**Computed values of density, mean nearest-neighbour distance and formation energy across crystals of space group C2/m**

The table below lists the density, mean nearest-neighbour distance and formation energy of 17 crystals of space group C2/m, calculated with PBEsol in Quantum ESPRESSO 7.5. Mean atomic masses are included for reference. They follow from the formula and are not outputs of the calculations.

| crystal | density (g/cm³) | mean atomic mass (u) | mean nearest-neighbour distance (Å) | formation energy (eV/atom) |
|---|---|---|---|---|
| NaLiCO3 | 2.32 | 15 | 1.579 | -1.76 |
| Na2CO3 | 2.58 | 18 | 1.669 | -1.78 |
| Mg3Zn2O5 | 4.96 | 28 | 2.106 | -2.22 |
| LaSc6AlN8 | 4.84 | 34 | 2.145 | -1.76 |
| ScIn2Cu3O6 | 5.88 | 47 | 1.901 | -1.57 |
| LaCO | 5.50 | 56 | 2.010 | -1.91 |
| Hf2Ti3NbN6 | 9.14 | 56 | 2.156 | -1.82 |
| Mg3ZnSe4 | 4.77 | 57 | 2.679 | -1.03 |
| Ca6As2PI3 | 3.78 | 67 | 2.962 | -1.52 |
| Hf2TiN3 | 11.48 | 74 | 2.168 | -1.94 |
| LiCuAgTe2 | 5.66 | 87 | 2.700 | -0.05 |
| RhRu2 | 12.60 | 102 | 2.622 | 0.00 |
| Nb2W3 | 15.06 | 147 | 2.728 | -0.06 |
| W5Mo2 | 16.93 | 159 | 2.722 | 0.00 |
| HfTa2CrW2 | 15.82 | 160 | 2.698 | 0.10 |
| Hg2Pb3Te5 | 8.99 | 166 | 3.086 | -0.21 |
| BaHgPb | 9.45 | 182 | 3.165 | -0.57 |

Of the crystals in the table, BaHgPb has the largest mean nearest-neighbour distance at 3.165 Å, and NaLiCO3 the smallest at 1.579 Å. In general, the mean nearest-neighbour distance is larger where the mean atomic mass is higher, with some exceptions. One departure from the trend concerns HfTa2CrW2 and Ca6As2PI3. With a mean atomic mass of 160 u, HfTa2CrW2 lies above Ca6As2PI3 at 67 u, but its mean nearest-neighbour distance, 2.698 Å, is smaller than that of Ca6As2PI3, 2.962 Å.